For 12 crystals that contain zinc, the maximum zone-centre phonon frequency without LO shift, minimum optical phonon frequency and formation energy were computed with PBE in the unnamed code. The table shows them. The mean atomic mass column comes from the formula, not from the calculations.

| crystal | max. phonon at Γ, no LO shift (cm⁻¹) | min. optical phonon at Γ (cm⁻¹) | formation energy (eV/atom) | mean atomic mass (u) |
|---|---|---|---|---|
| Zn2SiSnO6 (R3) | 663.70 | 90.0 | −1.7590 | 37 |
| ZnCdSiO4 (Pmma) | 874.96 | −32.4 | −1.6641 | 39 |
| Mg2ZnCdS4 (Pm) | 344.10 | 55.9 | −1.0771 | 44 |
| Zn3CdO4 (P3m1) | 535.33 | 46.4 | −1.2831 | 47 |
| Zn2BrCl3 (P-6m2) | 279.72 | −25.8 | −0.8700 | 53 |
| K4ZnSbAs (R3m) | 295.03 | 29.8 | −0.4501 | 60 |
| ZnHgSiS4 (I-4) | 501.71 | 47.5 | −0.5565 | 60 |
| MnZn3 (Cu3Au type) | 222.91 | 139.5 | −0.0177 | 63 |
| ZnCd4S5 (Imm2) | 293.49 | 42.7 | −0.6825 | 68 |
| ZrZn2 (cubic Laves) | 263.89 | 95.7 | −0.2818 | 74 |
| ZnCdAs4 (F222) | 245.02 | 43.9 | −0.0900 | 80 |
| ZnHgTeS (P-4m2) | 250.34 | 14.0 | −0.3401 | 106 |

Of the crystals in the table, MnZn3 has the highest formation energy, −0.0177 eV/atom, and Zn2SiSnO6 the lowest formation energy, −1.7590 eV/atom. Crystals with a higher formation energy mostly have a lower maximum zone-centre phonon frequency without LO shift, though not without exceptions.

An exception is K4ZnSbAs: its formation energy is higher than that of Zn2BrCl3 (−0.4501 eV/atom against −0.8700 eV/atom), yet its maximum zone-centre phonon frequency without LO shift is higher (295.03 cm⁻¹ against 279.72 cm⁻¹). The mean formation energy is −1.5687 eV/atom for the 3 crystals that contain oxygen and −0.4851 eV/atom for the remainder.

In the phonon table, negative frequencies stand for imaginary ones. Where one appears, the structure is not stable in this form. Calculations of this kind do not show whether all of these crystals can be made, and some of them exist only on paper.